**Scandium-doped crystals compared by substitution energy and maximum gap near the Fermi level**

This entry collects the substitution energy and maximum gap near the Fermi level of 10 scandium-doped crystals. All values come from PBEsol calculations run in Quantum ESPRESSO.

| crystal | crystal structure | defect | substitution energy (eV) | max. gap near the Fermi level (eV) |
|---|---|---|---|---|
| InCuO2 | R-3m | Sc-doped, cell of 28 atoms | -4.7 | 0.7 |
| SrTiO3 | I4/mcm | Sc-doped, cell of 40 atoms | 1.8 | 2.0 |
| CaIn2O4 | spinel | Sc-doped, cell of 28 atoms | -0.2 | 2.0 |
| Ge3N4 | Fd-3m | Sc-doped, cell of 28 atoms | -1.2 | 1.6 |
| Al2GaN3 | P3m1 | Sc-doped, cell of 48 atoms | 0.1 | 3.1 |
| YNbO4 | P2/c | Sc-doped, cell of 24 atoms | 0.9 | 3.3 |
| TiSnPb2O6 | P4mm | Sc-doped, cell of 40 atoms | -3.5 | 2.4 |
| Ga3InO6 | R3 | Sc-doped, cell of 40 atoms | -5.0 | 2.4 |
| TiSiC2 | P3m1 | Sc-doped, cell of 36 atoms | 1.1 | 0.5 |
| SrHfC3N6 | R3 | Sc-doped, cell of 44 atoms | 1.6 | 3.1 |

At 3.3 eV, the maximum gap near the Fermi level of Sc-doped YNbO4 is the largest listed, whereas that of Sc-doped TiSiC2, at 0.5 eV, is the smallest. Within this table there is no discernible connection between the substitution energy and the maximum gap near the Fermi level.

Defects here carry no charge, and their energies are taken relative to the pure elements with which atoms are exchanged.